## Band gap and electron affinity of films with (010) faces

I ran HSE06@PBE calculations in GPAW for 8 films with (010) faces. The table gives the resulting band gap and electron affinity for each of them. For the structures themselves I relied on a prior relaxation with PBE.

```json
[
  {"crystal": "Al2SbP(010)", "crystal structure": "Cm", "film": "10.4 Å", "band gap (eV)": 1.34, "electron affinity (eV)": 4.2},
  {"crystal": "AlGaTlP3(010)", "crystal structure": "Imm2", "film": "8.0 Å", "band gap (eV)": 1.80, "electron affinity (eV)": 3.8},
  {"crystal": "BaS2(010)", "crystal structure": "C2/c", "film": "7.2 Å", "band gap (eV)": 2.18, "electron affinity (eV)": 2.0},
  {"crystal": "BaAg2SnSe4(010)", "crystal structure": "I222", "film": "3.9 Å", "band gap (eV)": 2.67, "electron affinity (eV)": 3.7},
  {"crystal": "Mg2ZnSi3N6(010)", "crystal structure": "Cm", "film": "9.2 Å", "band gap (eV)": 2.69, "electron affinity (eV)": 3.0},
  {"crystal": "ZnWO4(010)", "crystal structure": "P2/c", "film": "5.8 Å", "band gap (eV)": 5.21, "electron affinity (eV)": 3.5},
  {"crystal": "LuTaO4(010)", "crystal structure": "C2/c", "film": "5.4 Å", "band gap (eV)": 5.65, "electron affinity (eV)": 2.8},
  {"crystal": "Cs4RbF5(010)", "crystal structure": "C2/m", "film": "6.4 Å", "band gap (eV)": 5.77, "electron affinity (eV)": 0.9}
]
```

On the whole, electron affinity falls as band gap rises in this table, though not in every case. Among the exceptions I count ZnWO4(010) and BaS2(010). Here the crystal with the larger band gap, ZnWO4(010) (5.21 eV against 2.18 eV), has the larger electron affinity (3.5 eV against 2.0 eV). Of all entries, Al2SbP(010) has the largest electron affinity, at 4.2 eV, and Cs4RbF5(010) the smallest, at 0.9 eV.